This table holds calculated volume per atom and density for 15 crystals that contain boron. The method was PBE, run in VASP. Mean atomic mass depends only on the formula. It is not a result of the calculations.

| crystal | volume per atom (Å³) | mean atomic mass (u) | density (g/cm³) |
|---|---|---|---|
| LiBH3 (Cm) | 6.97 | 4 | 1.0 |
| LiBH3 (cubic perovskite) | 5.88 | 4 | 1.2 |
| CaB6 (R-3m) | 14.34 | 15 | 1.7 |
| MgB2 (cubic Laves) | 8.95 | 15 | 2.8 |
| Si2B (P4/nmm) | 11.66 | 22 | 3.2 |
| BP (CsCl type) | 10.19 | 21 | 3.4 |
| Y2TiB3 (P6/mmm) | 17.92 | 43 | 4.0 |
| AlB3As4 (P-4m2) | 16.78 | 45 | 4.4 |
| BAs5 (Cmmm) | 21.37 | 64 | 5.0 |
| ScB2Sb3 (Cmmm) | 19.55 | 72 | 6.1 |
| Tm3BF (P1) | 24.55 | 107 | 7.3 |
| HfB3 (R-3c) | 10.14 | 53 | 8.6 |
| Rh3MoB (Pm-3m) | 13.53 | 83 | 10.2 |
| Pd3PtB2 (P3m1) | 12.62 | 89 | 11.8 |
| W3MoB (Pm-3m) | 14.84 | 132 | 14.7 |

The mean atomic mass tends to follow the volume per atom. It is mostly higher where the volume per atom is larger. CaB6 is an exception. Its volume per atom is larger than that of HfB3, 14.34 Å³ against 10.14 Å³. Yet its mean atomic mass is lower, 15 u against 53 u. Another counterexample is Y2TiB3 compared with Pd3PtB2. Y2TiB3 has the larger volume per atom (17.92 Å³ vs. 12.62 Å³). Its mean atomic mass is lower (43 u vs. 89 u).